### Computed electron affinity, ionisation energy and band gap across films with (110) faces

Calculations with SCAN in VASP 6.6.1 provided the electron affinity, ionisation energy and band gap of 7 films with (110) faces, which are summarized in the table below. Structural relaxation had been done separately, with PBEsol, prior to the calculations reported here.

| crystal | crystal structure | film | electron affinity (eV) | ionisation energy (eV) | band gap (eV) |
|---|---|---|---|---|---|
| Sc2AlGaN4(110) | P4/mmm | 4.3 Å | 3.1 | 3.8 | 0.70 |
| Y2ScInN4(110) | P4mm | 4.7 Å | 2.3 | 3.5 | 1.13 |
| In5Sb2As3(110) | – | 11 Å, Sb at the surface | 4.0 | 4.6 | 0.55 |
| HfTiO4(110) | I4_1md | 4.7 Å | 4.0 | 8.2 | 4.24 |
| InAs(110) | – | 11 Å, As at the surface | 4.2 | 5.0 | 0.86 |
| ZnTe(110) | zinc blende | 10.7 Å | 3.3 | 5.3 | 2.03 |
| SnO2(110) | rutile | 13.5 Å | 6.7 | 7.9 | 1.15 |

The band gap and the ionisation energy tend to rise together: a larger band gap usually comes with a higher ionisation energy. An exception is found in Y2ScInN4(110) and In5Sb2As3(110). The band gap is 1.13 eV for Y2ScInN4(110) and 0.55 eV for In5Sb2As3(110), so Y2ScInN4(110) has the larger band gap, while its ionisation energy, 3.5 eV, is lower than that of In5Sb2As3(110), 4.6 eV. The band gap ranges from 0.55 eV for In5Sb2As3(110) to 4.24 eV for HfTiO4(110). Averaged over the 3 crystals that contain indium, the band gap is 0.85 eV. For the remaining crystals the average is 2.03 eV. The band gap is almost equal for Y2ScInN4(110) (1.13 eV) and SnO2(110) (1.15 eV), whereas the ionisation energy is 3.5 eV for the former and 7.9 eV for the latter.